**Elastic constant C11, density, lattice parameter a and Fermi velocity across crystals with the Heusler structure**

The table lists the elastic constant C11, density, lattice parameter a and Fermi velocity of 15 crystals with the Heusler structure, calculated with PBEsol in VASP.

| crystal | C11 (GPa) | density (g/cm³) | a (Å) | mean Fermi velocity (×10⁵ m/s) |
|---|---|---|---|---|
| NaLi2Pb | 35.80 | 4.840 | 6.945 | 6.5 |
| Li2AgSn | 54.24 | 6.066 | 6.409 | 10.8 |
| Lu2MgIn | 71.66 | 8.474 | 7.264 | 3.6 |
| LiRuPb2 | 109.29 | 11.552 | 6.697 | 5.1 |
| MgZnCu2 | 118.32 | 6.693 | 5.992 | 12.3 |
| AlCu2Ag | 139.31 | 8.059 | 5.999 | 12.5 |
| Sc2ZnPd | 142.90 | 6.120 | 6.573 | 4.5 |
| MgGaNi2 | 154.93 | 7.045 | 5.841 | 5.5 |
| TiAlAu2 | 167.28 | 12.022 | 6.374 | 4.3 |
| ZrInCu2 | 177.02 | 8.658 | 6.346 | 6.9 |
| MnNi2Si | 201.11 | 7.495 | 5.621 | 3.9 |
| TiV2W | 293.79 | 9.662 | 6.121 | 3.8 |
| AgRu2W | 299.91 | 13.985 | 6.167 | 3.3 |
| Ga2CoRu | 324.77 | 9.951 | 5.847 | 5.4 |
| VGaFe2 | 412.60 | 8.582 | 5.645 | 2.2 |

The elastic constant C11 and the lattice parameter a mostly move in opposite directions across the table. Compare AgRu2W and MgGaNi2. The elastic constant C11 of AgRu2W is higher, 299.91 GPa against 154.93 GPa, yet its lattice parameter a of 6.167 Å is larger than the 5.841 Å of MgGaNi2. The pair of TiAlAu2 and MgZnCu2 likewise runs against the trend. Although TiAlAu2 has a higher elastic constant C11 (167.28 GPa, against 118.32 GPa), its lattice parameter a is larger, at 6.374 Å compared with 5.992 Å for MgZnCu2. For the 3 crystals that contain gallium, the elastic constant C11 averages 297.43 GPa. The rest average 150.89 GPa. VGaFe2 has the highest elastic constant C11 in the table, at 412.60 GPa, and NaLi2Pb the lowest, at 35.80 GPa.